## Crystals of space group I4/mmm that contain boron: mean nearest-neighbour distance, density and lattice parameter c

The following mean nearest-neighbour distance, density and lattice parameter c of 6 crystals of space group I4/mmm that contain boron come from calculations I ran in SevenNet 0.13.0 with SevenNet-0. The mean atomic mass is not a calculated result but follows directly from the formula.

| crystal | mean nearest-neighbour distance (Å) | mean atomic mass (u) | density (g/cm³) | c (Å) |
|---|---|---|---|---|
| LaCo2B2 | 2.206 | 55.68 | 6.99 | 10.186 |
| LuNi2B2C | 1.846 | 54.33 | 8.54 | 10.488 |
| LaNi2B2C | 1.901 | 48.32 | 6.80 | 10.000 |
| YNi2B2C | 1.861 | 39.99 | 6.10 | 10.357 |
| YB2 | 1.899 | 36.84 | 3.97 | 6.680 |
| Sc2BC2 | 1.785 | 24.95 | 3.48 | 10.678 |

The lattice parameter c is largest for Sc2BC2 and smallest for YB2. As a rule, a larger lattice parameter c goes with a smaller mean nearest-neighbour distance here, with some exceptions. The tendency does not hold for LaCo2B2 and YB2. Although LaCo2B2 has the larger lattice parameter c, 10.186 Å compared with 6.680 Å, its mean nearest-neighbour distance of 2.206 Å is larger than the 1.899 Å of YB2.